Calculated longitudinal speed of sound, elastic constant C33 and transverse speed of sound for crystals that contain copper

Calculated values of the longitudinal speed of sound, elastic constant C33 and transverse speed of sound for 11 crystals that contain copper are collected in the table. The calculations used PET-OMAD-S in UPET.

```
crystal            longitudinal speed of sound (km/s)  C33 (GPa)  transverse speed of sound (km/s)
ZnCuAgSiS4 (I-4)                                  5.2        108                               2.5
YCuAsP (P4/nmm)                                   5.4        170                               3.1
CuAg (P4/mmm)                                     4.3        143                               2.0
TaCu (R-3m)                                       4.1        298                               1.6
Al2Cu4Pt (R3m)                                    4.9        233                               2.6
CuBSe2 (P3m1)                                     4.6        207                               2.0
Al2NiCu (R3m)                                     5.5        241                               2.6
Al3Cu (P-3m1)                                     5.5        140                               2.6
Al3Cu (I4/mmm)                                    5.6        152                               2.6
Cu2HgI4 (I-42m)                                   2.2         22                               1.2
ScCu2Si2 (I4/mmm)                                 6.2        227                               3.4
```

On the whole, the transverse speed of sound is higher where the longitudinal speed of sound is higher. Against this tendency, Al3Cu (I4/mmm) has a higher longitudinal speed of sound than YCuAsP (5.6 km/s against 5.4 km/s) and still a lower transverse speed of sound (2.6 km/s against 3.1 km/s). Of all the crystals listed, ScCu2Si2 has the highest transverse speed of sound (3.4 km/s) and Cu2HgI4 the lowest (1.2 km/s).